### Nitrogen vacancies: defect formation energy and outward shift of the neighbours

The table lists the defect formation energy and outward shift of the neighbours of 19 nitrogen vacancies. All values were calculated with PBEsol in VASP 6.6.1.

```
crystal     crystal structure                                                    defect  defect formation energy (eV)  mean outward shift of neighbours (Å)
SiGeSnN4                   Cc                 N vacancy (site 2 of 4), cell of 27 atoms                         2.011                                 -0.09
Si2GeN4                P2_1/m                 N vacancy (site 3 of 4), cell of 27 atoms                         4.628                                 -0.08
Ge3N4                    P31c                 N vacancy (site 1 of 4), cell of 27 atoms                         2.887                                 -0.08
Zn4Si3GeN8                 P1                 N vacancy (site 2 of 8), cell of 31 atoms                         4.131                                 -0.07
AlGa5N6                  P31m                 N vacancy (site 3 of 3), cell of 35 atoms                         4.369                                 -0.06
AlGa2N3                Cmc2_1                 N vacancy (site 3 of 3), cell of 23 atoms                         4.146                                 -0.05
Al2PN                    R-3m                               N vacancy, cell of 27 atoms                         3.732                                 -0.02
HfNb3N4                 P-6m2                N vacancy (next to 6 Nb), cell of 31 atoms                         3.317                                  0.00
YScInN3                  I4mm  N vacancy (next to 4 In, 1 Sc and 1 Y), cell of 29 atoms                         1.776                                  0.01
AlGa3As2N2               Cmm2                               N vacancy, cell of 31 atoms                         1.592                                  0.01
GeSn5N8                 F-43m       N vacancy (next to 1 Ge and 3 Sn), cell of 27 atoms                         1.351                                  0.02
MgSiN2                  I-42d                               N vacancy, cell of 31 atoms                         5.451                                  0.03
Hf8N5                   P-4m2                 N vacancy (site 1 of 4), cell of 25 atoms                         4.185                                  0.04
Sc2InN3                P2_1/m       N vacancy (next to 1 In and 5 Sc), cell of 23 atoms                         3.346                                  0.04
Hf2Ti6CN7              I4/mmm                 N vacancy (site 2 of 3), cell of 31 atoms                         2.888                                  0.04
ScAlN2                     Cm                 N vacancy (site 1 of 6), cell of 35 atoms                         3.897                                  0.07
ZnSiN2                   R-3m                               N vacancy, cell of 27 atoms                         3.825                                  0.10
Sc3In2N5                 R-3m                N vacancy (next to 6 Sc), cell of 29 atoms                         3.769                                  0.10
Al8C3N4                  R-3m                 N vacancy (site 2 of 2), cell of 44 atoms                         4.311                                  0.11
```

At the two ends of the range of outward shift of the neighbours stood the N vacancy in Al8C3N4 with 0.11 Å and the N vacancy in SiGeSnN4 with -0.09 Å. The defect formation energy and the outward shift of the neighbours showed no clear relation in this table.